Calculations with PBEsol in VASP gave the ionisation energy and electron affinity of the 8 films that contain germanium listed here. The crystal structures had been relaxed beforehand with PBE.

| crystal | crystal structure | film | ionisation energy (eV) | electron affinity (eV) |
|---|---|---|---|---|
| SiGe(11-20) | R-3m | 7.9 Å, H-capped | 4.6 | 3.6 |
| SiGe3Sn2(010) | Cm | 6.4 Å, H-capped | 4.7 | 3.6 |
| Ge5Sn(11-20) | P3m1 | 8.4 Å, H-capped | 4.5 | 3.8 |
| Si7Ge(010) | Cmm2 | 9.5 Å, H-capped | 4.6 | 3.9 |
| GeSn(110) | zinc blende | 11.0 Å, H-capped | 4.4 | 4.1 |
| Si2GeC(11-20) | P3m1 | 6.9 Å | 4.4 | 4.4 |
| ZrGeO4(100) | Cmmm | 6.6 Å | 7.9 | 6.3 |
| GeSnO4(010) | Cmmm | 10.0 Å | 7.2 | 6.4 |

Sorting the crystals by ionisation energy left their values of electron affinity without any clear pattern. Taken separately, the 4 crystals that contain silicon averaged 3.9 eV in electron affinity, while the others averaged 5.2 eV.